Each row of the table is one of 9 single layers, and the columns give the electron affinity, band gap and ionisation energy. All values come from calculations with r2SCAN, run in GPAW 26.7.0. All crystal structures in this set come from an earlier relaxation with PBE.

| crystal | electron affinity (eV) | band gap (eV) | ionisation energy (eV) |
|---|---|---|---|
| GaInS2 | 4.34 | 2.279 | 6.6 |
| VRhSn2Te6 | 4.82 | 0.194 | 5.0 |
| Sc2Te2Se | 4.97 | 0.669 | 5.6 |
| ZrSnS4 | 6.33 | 0.616 | 6.9 |
| PtSnS4 | 4.98 | 1.478 | 6.5 |
| V3ReS8 | 5.85 | 0.351 | 6.2 |
| GaS | 3.75 | 2.800 | 6.5 |
| TiS2 | 5.79 | 0.274 | 6.1 |
| GaTe | 3.83 | 1.721 | 5.6 |

The electron affinity and the band gap tend to run in opposite directions here: a larger electron affinity usually comes with a smaller band gap. ZrSnS4 and VRhSn2Te6 go against this tendency. The electron affinity of ZrSnS4 (6.33 eV) is larger than that of VRhSn2Te6 (4.82 eV), yet its band gap (0.616 eV) is larger than the band gap of VRhSn2Te6 (0.194 eV). If the table is split into the 3 crystals that contain gallium and the rest, the mean electron affinity is 3.97 eV for the first group and 5.46 eV for the second.